### Calculated band gaps for crystals of space group P3m1 that contain nitrogen

For 9 crystals of space group P3m1 that contain nitrogen I have put together the band gaps below. None of these numbers are measured. They come from r2SCAN calculations run in the unnamed code. The mean atomic mass column did not need any calculation, since it comes straight from the chemical formula.

```
crystal  band gap (eV)  mean atomic mass (u)
GaN                0.0                  41.9
InGaN2             0.7                  53.1
Al2InN3            1.6                  35.1
Ga7InN8            1.9                  44.7
AlGa7N8            2.6                  39.2
AlGa2N3            2.8                  34.7
GaAl3N4            3.9                  25.8
ScAl7N8            4.7                  21.6
BN                 5.7                  12.4
```

On the whole, the mean atomic mass goes down as the band gap goes up: where the band gap is larger, the mean atomic mass is mostly lower. The tendency does not hold for InGaN2 and GaN. Although InGaN2 has a larger band gap (0.7 eV against 0.0 eV), its mean atomic mass (53.1 u) is higher than that of GaN (41.9 u). BN has the largest band gap in the table, at 5.7 eV. The smallest band gap belongs to GaN, at 0.0 eV.